## Results for crystals that contain oxygen: band gaps

For 17 crystals that contain oxygen, the table gives the band gaps as we calculate them with r2SCAN, using VASP. All structures have already been relaxed with LDA, and we use them as they are. We add the mean atomic mass from the formula. It is not a result of the calculations.

| crystal | structure | band gap (eV) | mean atomic mass (u) |
|---|---|---|---|
| HfSiO4 | I4_1/amd | 6.13 | 45.1 |
| ZrHfO4 | P2_1/c | 4.34 | 55.6 |
| SiGeO4 | Cmmm | 4.16 | 27.5 |
| BaCaHf2O6 | Pm | 4.08 | 63.0 |
| SrHf2PbO6 | P4/mmm | 3.86 | 74.8 |
| CaMoO4 | I4_1/a | 3.76 | 33.3 |
| TaAlO4 | P-4m2 | 3.61 | 45.3 |
| HfSn2Pb3O9 | Cmmm | 3.20 | 78.8 |
| BaCaTi2O6 | P4/mmm | 2.31 | 36.9 |
| LuNbO4 | P-4m2 | 2.17 | 55.3 |
| In2O3 | R-3c | 1.97 | 55.5 |
| Sc2TiGeO6 | R3 | 1.89 | 30.6 |
| CsLuNiO3 | Imm2 | 0.43 | 69.1 |
| VRuO4 | Cmmm | 0.00 | 36.0 |
| BaVCdO4 | I4mm | 0.00 | 52.1 |
| TiNbPb2O6 | P4/mmm | 0.00 | 65.1 |
| NbVO4 | P-4m2 | 0.00 | 34.6 |

We find nearly the same mean atomic mass for HfSiO4 and TaAlO4, 45.1 u and 45.3 u, while their values of band gap, 6.13 eV and 3.61 eV, differ clearly. Sorting by mean atomic mass leaves the band gap without a clear pattern. The mean band gap comes to 0.00 eV for the 3 crystals that contain vanadium and to 2.99 eV for the others.

The results say nothing about whether all of these crystals can be made. Some of them exist only on paper.